We ran PBEsol calculations in VASP for 14 crystals that contain nitrogen, and the table gives their mean nearest-neighbour distance, formation energy and density.

```
crystal           mean nearest-neighbour distance (Å)  formation energy (eV/atom)  density (g/cm³)
Th2SeN2 (I4/mmm)                                 2.53                      -1.980              9.5
ZnGa2SnN4 (Pm)                                   1.96                      -0.308              6.4
AlMoN2 (P-3m1)                                   2.05                      -0.884              6.9
Zn3N2 (I4/mmm)                                   1.96                       0.217              6.5
PtPN3 (Amm2)                                     1.71                       0.283              5.8
ZrNbCN (P4mm)                                    2.21                      -1.187              7.6
Ti2PbCN2 (P3m1)                                  2.14                      -0.635              7.8
MoTeN3F3 (Cm)                                    1.67                      -0.828              3.0
GaInSbN (R3m)                                    2.18                       0.101              6.2
Zr5HfN8 (I-4)                                    2.05                      -1.478              5.7
HfNb4VN6 (P3m1)                                  2.17                      -1.323              9.2
ScAl4InN6 (C2/m)                                 2.04                      -1.122              5.1
Ta4Nb2C2N (P1)                                   2.16                      -0.775             13.0
Zr5HfCN5 (Cm)                                    2.27                      -1.828              8.3
```

The mean nearest-neighbour distance and the density tend to rise together: a larger mean nearest-neighbour distance usually comes with a higher density. ZrNbCN and Ta4Nb2C2N go against this. The mean nearest-neighbour distance is 2.21 Å for ZrNbCN and 2.16 Å for Ta4Nb2C2N, while the density is 7.6 g/cm³ for ZrNbCN and 13.0 g/cm³ for Ta4Nb2C2N, so ZrNbCN has the lower density despite its larger mean nearest-neighbour distance. For Ti2PbCN2 and Ta4Nb2C2N the mean nearest-neighbour distance is almost the same, 2.14 Å and 2.16 Å, but the densities differ clearly, at 7.8 g/cm³ and 13.0 g/cm³. No crystal here exceeds the density of Ta4Nb2C2N, which is 13.0 g/cm³, and none falls below that of MoTeN3F3, which is 3.0 g/cm³.